Crystals that contain lithium: densities of states near the Fermi level

For 20 crystals that contain lithium we calculated the densities of states near the Fermi level with PBEsol in CP2K, and the table collects those values. We took the structures as relaxed with r2SCAN and then ran the calculations on them. The mean atomic mass isn't something we calculated. It follows directly from the formula.

| crystal | structure | DOS within 0.2 eV of the Fermi level (states/eV per atom) | mean atomic mass (u) |
|---|---|---|---|
| Li2SnPbO4 | P-6m2 | 0.15 | 50.5 |
| LiIn2F6 | P321 | 0.15 | 39.0 |
| Li5In4 | P-3m1 | 0.16 | 54.9 |
| LiZnAuSn | F-43m | 0.24 | 97.0 |
| LiZn3 | P6_3/mmc | 0.24 | 50.8 |
| LiCu2F6 | P321 | 0.26 | 27.6 |
| LiAg3 | I4/mmm | 0.29 | 82.6 |
| LiTiO2 | I4_1/amd | 0.30 | 21.7 |
| LiAu2F6 | P321 | 0.37 | 57.2 |
| LiNb2AlO6 | Pmm2 | 0.37 | 31.6 |
| LiInAuSn | F-43m | 0.46 | 109.4 |
| LiPd2Ge | Heusler | 0.46 | 73.1 |
| LiFeSb | P4/nmm | 0.48 | 61.5 |
| LiFeP | P4/nmm | 0.51 | 31.3 |
| LiInPb2O6 | P-31m | 0.51 | 63.2 |
| LiScAuSn | F-43m | 0.55 | 91.9 |
| LiBiSe3 | R-3c | 0.62 | 90.6 |
| LiNi2Sn | Heusler | 0.63 | 60.8 |
| LiCoAs | P4/nmm | 0.76 | 46.9 |
| CaLiGa | P-6m2 | 0.80 | 38.9 |

So two crystals can match in mean atomic mass and still differ in density of states near the Fermi level: LiIn2F6 and CaLiGa have 39.0 u and 38.9 u, but 0.15 states/eV per atom and 0.80 states/eV per atom. Mean atomic mass and density of states near the Fermi level don't seem to be connected in any clear way for these crystals. Take the 3 crystals that contain fluorine. Their mean density of states near the Fermi level is 0.26 states/eV per atom. For the remaining crystals it's 0.44 states/eV per atom.